Using UPET 0.3.1 with PET-OMat-S, we calculated the mean nearest-neighbour distance, minimum optical phonon frequency, maximum zone-centre phonon frequency without LO shift and formation energy of 14 crystals that contain germanium. The table summarises these values.

| crystal | mean nearest-neighbour distance (Å) | min. optical phonon at Γ (cm⁻¹) | max. phonon at Γ, no LO shift (cm⁻¹) | formation energy (eV/atom) |
|---|---|---|---|---|
| CaZnGeSe3 (P-6) | 2.690 | -132 | 174 | -0.61 |
| Ta6Si2Ge (P-62m) | 2.643 | -44 | 370 | -0.37 |
| W5Ge3 (P6_3/mcm) | 2.586 | 46 | 301 | 0.33 |
| Ti2TaRu3Ge3 (Amm2) | 2.549 | -32 | 308 | -0.53 |
| Ge3Sn (P2/m) | 2.544 | 37 | 263 | 0.05 |
| NiRuGe (P6_3/mmc) | 2.481 | -107 | 265 | -0.07 |
| Co2SiGe (P4/mmm) | 2.474 | 81 | 343 | -0.23 |
| Pt3RuSi3Ge (Pm) | 2.443 | 46 | 396 | -0.61 |
| NiRuGe2 (Pmn2_1) | 2.425 | 96 | 290 | -0.26 |
| Au4GePbP4 (Amm2) | 2.385 | -27 | 501 | -0.09 |
| ZrGeN2 (R-3m) | 2.305 | -162 | 503 | -0.59 |
| Ta4GeC3 (P-43m) | 2.164 | 81 | 654 | 0.11 |
| ZrSi3Ge3C (R3m) | 2.136 | -58 | 742 | 0.19 |
| Ge3C (Cm) | 2.065 | 62 | 846 | 0.45 |

There is a general tendency for the mean nearest-neighbour distance to be smaller in crystals whose maximum zone-centre phonon frequency without LO shift is higher. Not every pair follows this. Although Ta6Si2Ge has a higher maximum zone-centre phonon frequency without LO shift than NiRuGe (370 cm⁻¹ against 265 cm⁻¹), its mean nearest-neighbour distance is larger (2.643 Å against 2.481 Å). Among these crystals, CaZnGeSe3 has the largest mean nearest-neighbour distance, at 2.690 Å, and Ge3C the smallest mean nearest-neighbour distance, at 2.065 Å. Imaginary phonon frequencies are written in the table as negative numbers. If any appear, the structure cannot be stable in this particular form.